The density and volume per atom reported here for 11 crystals of space group R3m are calculated values. They were obtained with Quantum ESPRESSO 7.5, using PBE.

| crystal | density (g/cm³) | volume per atom (Å³) |
|---|---|---|
| NaNbS3 | 3.0 | 23.6 |
| ZnHgSeS | 6.2 | 25.1 |
| KLaBr2Cl2 | 3.3 | 33.9 |
| Ga2PN | 4.7 | 16.2 |
| Si9Sn | 2.8 | 21.8 |
| GaInAs2 | 5.2 | 26.7 |
| Sn4SeS7 | 4.3 | 24.9 |
| V2CoNiSi8 | 4.4 | 14.1 |
| Cs2PtI3Cl3 | 4.4 | 40.1 |
| CuPSe2 | 4.7 | 22.5 |
| NaAgBrCl | 4.2 | 24.5 |

Of the crystals listed, Cs2PtI3Cl3 has the largest volume per atom (40.1 Å³) and V2CoNiSi8 the smallest volume per atom (14.1 Å³). Within this set, the densities and volumes per atom show no evident correlation. For each crystal, the density equals the mean atomic mass divided by the volume per atom. A factor of 1.6605 converts this quotient from u/Å³ to g/cm³. When the crystals are divided according to whether they contain chlorine, the mean volume per atom is 32.8 Å³ for the 3 that do and 21.9 Å³ for those that do not.

It should be kept in mind that these calculations give no indication of whether all of the crystals can be prepared. Some of them exist only on paper.